For 13 crystals that contain sulfur, the band gaps were calculated with HSE06+D3(BJ) in the unnamed code. The values are given below. Relaxation of the structures had been done with r2SCAN+D3(BJ) in advance. The column of mean atomic mass was obtained from the formula alone.

| crystal | structure | band gap (eV) | mean atomic mass (u) |
|---|---|---|---|
| Pd4Se7S | P3m1 | 0.00 | 84 |
| WMo3Se4S4 | Cm | 1.41 | 76 |
| PdSeS | P3m1 | 0.00 | 72 |
| ReMo3S8 | Imm2 | 0.00 | 61 |
| TaMo3S8 | Imm2 | 0.00 | 60 |
| Zn2In2S5 | R3m | 0.90 | 58 |
| PdS2 | CdI2 type | 0.00 | 57 |
| Ga2S3 | R-3m | 1.00 | 47 |
| NiS2 | P6_3mc | 0.00 | 41 |
| H2C9S2I2N2 | P-1 | 2.12 | 27 |
| H2C9S2Br2N2 | P-1 | 1.98 | 21 |
| H5C9SClO | P-1 | 2.01 | 12 |
| H8C13S | P2/c | 3.20 | 9 |

Where the mean atomic mass is higher, the band gap is mostly smaller. Against the tendency, the band gap of WMo3Se4S4 is larger than that of NiS2 (1.41 eV against 0.00 eV), although WMo3Se4S4 has the higher mean atomic mass (76 u against 41 u). Mean band gap: 2.33 eV for the 4 crystals that contain carbon, 0.37 eV for all others.